The lattice parameter c and density of the 11 crystals of the CdI2 type in the following table are calculated values, obtained with CHGNet 0.3.0+D3(BJ) as implemented in the chgnet package.

\begin{tabular}{lrr}
\hline
crystal & c (Å) & density (g/cm³) \\
\hline
SnSe2 & 5.804 & 6.2 \\
SnS2 & 5.768 & 4.5 \\
BeCl2 & 5.520 & 2.6 \\
MgI2 & 6.677 & 4.6 \\
HfS2 & 5.871 & 6.1 \\
PtS2 & 4.657 & 8.3 \\
ZrS2 & 5.988 & 3.8 \\
MgCl2 & 5.786 & 2.4 \\
SnO2 & 4.557 & 6.1 \\
ZrSe2 & 6.243 & 5.5 \\
HfSe2 & 6.094 & 7.8 \\
\hline
\end{tabular}

The density is highest for PtS2, at 8.3 g/cm³, and lowest for MgCl2, at 2.4 g/cm³. The values give no clear sign that the lattice parameter c depends on the density here. The density varies without a consistent direction in the series SnO2 6.1 g/cm³, SnS2 4.5 g/cm³, SnSe2 6.2 g/cm³.